### Calculated Young's modulus and volume per atom of crystals of three elements

Listed here are 9 crystals of three elements with their Young's modulus and volume per atom. The values were calculated with MACE-MPA-0+D3(BJ), using MACE.

```
crystal            Young's modulus (GPa)  volume per atom (Å³)
Ge3As2P (C2/m)                      72.4                  22.2
Bi3SbS6 (R-3m)                      42.3                  25.3
Hf2TeSe3 (P2_1/m)                   56.5                  25.5
Li3NO4 (Pnma)                       94.2                   9.2
MgSn3O4 (Amm2)                      47.8                  17.5
GeSnO3 (R32)                        92.1                  12.6
YSc2N3 (C2/m)                      352.2                  12.4
LiAgS (Cmcm)                        34.6                  17.5
ScGa2N3 (Imm2)                     170.9                  12.3
```

There is a general tendency for the volume per atom to be smaller in crystals with a higher Young's modulus. Compared with LiAgS, Hf2TeSe3 has the higher Young's modulus (56.5 GPa against 34.6 GPa) and yet the larger volume per atom (25.5 Å³ against 17.5 Å³). Splitting the table gives a mean volume per atom of 11.3 Å³ for the 3 crystals that contain nitrogen and of 20.1 Å³ for all others. No crystal in the table exceeds the volume per atom of Hf2TeSe3, which is 25.5 Å³, and none falls below that of Li3NO4, which is 9.2 Å³.